For 6 crystals that contain platinum I ran SevenNet-l3i5 calculations in SevenNet. The table shows the resulting maximum zone-centre phonon frequency without LO shift, volume per atom and minimum optical phonon frequency.

| crystal | max. phonon at Γ, no LO shift (cm⁻¹) | volume per atom (Å³) | min. optical phonon at Γ (cm⁻¹) |
|---|---|---|---|
| NiPt (P4/mmm) | 251.17 | 13.4 | 180 |
| Mn3CoNiPt (P4mm) | 282.52 | 13.2 | 94 |
| CoNiPt2 (Pmmm) | 251.05 | 13.4 | 80 |
| Fe3CoNi5Pt3 (Pmm2) | 268.28 | 12.5 | 54 |
| Co2NiPtSi8 (R3m) | 424.82 | 13.6 | 46 |
| PdPtSiGe (Pmc2_1) | 353.11 | 16.0 | 42 |

- The maximum zone-centre phonon frequency without LO shift ranges from 251.05 cm⁻¹ for CoNiPt2 up to 424.82 cm⁻¹ for Co2NiPtSi8.
- As a rough trend, the entries with a higher minimum optical phonon frequency have a lower maximum zone-centre phonon frequency without LO shift.
- It doesn't hold for every pair. For NiPt I get a minimum optical phonon frequency of 180 cm⁻¹ and a maximum zone-centre phonon frequency without LO shift of 251.17 cm⁻¹, for CoNiPt2 a minimum optical phonon frequency of 80 cm⁻¹ and a maximum zone-centre phonon frequency without LO shift of 251.05 cm⁻¹, so NiPt has the higher minimum optical phonon frequency but its maximum zone-centre phonon frequency without LO shift is higher.